Calculated with SevenNet-0 in SevenNet 0.13.0, the mean nearest-neighbour distance and surface energy of 13 films that contain strontium are collected in the table below.

```
crystal          crystal structure    film  mean nearest-neighbour distance (Å)  surface energy (J/m²)
SrCa3(111)              Cu3Au type  12.9 Å                                3.901                  0.200
SrCd(110)                CsCl type  11.2 Å                                3.400                  0.253
SrBi3(111)              Cu3Au type  11.5 Å                                3.395                  0.208
Sr2MgSb2(100)               Cmc2_1   9.5 Å                                3.005                  0.559
SrAuBi(11-20)             P6_3/mmc   4.9 Å                                2.889                  0.369
SrSi(001)                     Cmcm   8.1 Å                                2.815                  0.508
SrCaCdPt2(010)                Imm2   8.8 Å                                2.801                  0.726
SrSi2(110)                I4_1/amd   4.7 Å                                2.620                  0.525
Sr2SO(11-20)                  R-3m   3.9 Å                                2.460                  0.504
SrCo2P2(101)                I4/mmm  10.6 Å                                2.366                  0.787
SrCeO3(11-20)                 P3m1   3.8 Å                                2.172                  0.672
Sr2FeCuSO3(100)             P4/nmm   9.6 Å                                2.167                  0.714
Sr2ZrHfO6(100)                I4/m  11.5 Å                                2.138                  1.077
```

As the surface energy increases, the mean nearest-neighbour distance mostly decreases. Sr2MgSb2(100) and Sr2SO(11-20) run against this tendency: Sr2MgSb2(100) has the higher surface energy (0.559 J/m² against 0.504 J/m²), yet its mean nearest-neighbour distance is larger, 3.005 Å against 2.460 Å.

Split by whether they contain oxygen, the crystals differ in mean surface energy: 0.742 J/m² for those 4, 0.459 J/m² for the others. Of all entries, Sr2ZrHfO6(100) reaches the highest surface energy (1.077 J/m²) and SrCa3(111) the lowest (0.200 J/m²).